Films that contain aluminium compared by surface energy, work function and mean nearest-neighbour distance

Here we compare 6 films that contain aluminium. For each one the table gives the surface energy, work function and mean nearest-neighbour distance. The values come from PBEsol calculations in the unnamed code.

| crystal | crystal structure | film | surface energy (J/m²) | work function (eV) | mean nearest-neighbour distance (Å) |
|---|---|---|---|---|---|
| TiAl4Co(010) | Amm2 | 9.8 Å | 1.7 | 4.3 | 2.51 |
| AlSb(010) | Cm | 8.0 Å | 0.3 | 4.4 | 2.69 |
| Al5Co2NiIr2(110) | P2/m | 10.6 Å | 2.8 | 4.5 | 2.43 |
| TiAlCoRu(110) | F-43m | 4.2 Å | 2.6 | 4.6 | 2.39 |
| Al6NiCuPt2(11-20) | P3m1 | 6.2 Å | 1.6 | 4.7 | 2.46 |
| Al4CoNiRu2(100) | I4/mmm | 6.2 Å | 2.3 | 4.9 | 2.48 |

The mean nearest-neighbour distance and the surface energy tend to move in opposite directions. A larger mean nearest-neighbour distance usually goes with a lower surface energy. An exception is TiAl4Co(010) against Al6NiCuPt2(11-20): TiAl4Co(010) has the larger mean nearest-neighbour distance of the two (2.51 Å against 2.46 Å), yet its surface energy of 1.7 J/m² is higher than that of Al6NiCuPt2(11-20) (1.6 J/m²). At the top of the mean nearest-neighbour distance scale stands AlSb(010), with 2.69 Å. At the bottom stands TiAlCoRu(110), with 2.39 Å.